Crystals that contain selenium, with calculated effective hole mass and effective electron mass

The table below gives effective hole mass and effective electron mass for 14 crystals that contain selenium, calculated with r2SCAN+D3(BJ) using VASP. The structures used here are not relaxed with the same method. They were relaxed earlier with PBE+D3(BJ). Keep in mind that the mean atomic mass is fixed by the formula alone and is not a calculated result.

| crystal | structure | mean atomic mass (u) | hole mass (mₑ) | electron mass (mₑ) |
|---|---|---|---|---|
| InSe | P6_3/mmc | 96.9 | 0.20 | 0.11 |
| GaInSeS | R3m | 73.9 | 0.29 | 0.14 |
| GaIn3Se2S2 | P3m1 | 79.5 | 0.30 | 0.15 |
| Ga4In4Se5S3 | P3m1 | 76.8 | 0.30 | 0.16 |
| GaInSeS | P-6m2 | 73.9 | 0.41 | 0.16 |
| BiSbTe2Se | Pm | 133.0 | 0.08 | 0.17 |
| Bi2Sb2Se3S3 | R3m | 99.5 | 0.34 | 0.21 |
| Bi2Sb2Se3S3 | Pm | 99.5 | 0.26 | 0.22 |
| BiSbSe2S | R3m | 104.1 | 0.29 | 0.24 |
| GaInSeS | Cm | 73.9 | 0.35 | 0.24 |
| SiSnSe2S2 | Pm | 61.5 | 0.59 | 0.26 |
| SnSeS | P3m1 | 76.6 | 0.74 | 0.33 |
| HgPbTeSe | P6_3mc | 153.6 | 0.54 | 0.38 |
| Sb4Se5S | Pmn2_1 | 91.4 | 0.87 | 0.40 |

Of the crystals listed, Sb4Se5S has the largest effective electron mass (0.40 mₑ) and InSe the smallest (0.11 mₑ). Across the table, a larger effective hole mass tends to go with a larger effective electron mass. GaInSeS (P-6m2) and BiSbSe2S go against this tendency. GaInSeS (P-6m2) has the larger effective hole mass of the two (0.41 mₑ against 0.29 mₑ), yet its effective electron mass (0.16 mₑ) is smaller than that of BiSbSe2S (0.24 mₑ). GaInSeS (R3m) and BiSbTe2Se also go against the tendency. The effective hole mass of GaInSeS (R3m) is 0.29 mₑ and that of BiSbTe2Se is 0.08 mₑ, while their effective electron masses are 0.14 mₑ and 0.17 mₑ, so the effective electron mass of GaInSeS (R3m) is smaller. The 6 crystals that contain indium have a mean effective electron mass of 0.16 mₑ. The others have a mean of 0.28 mₑ.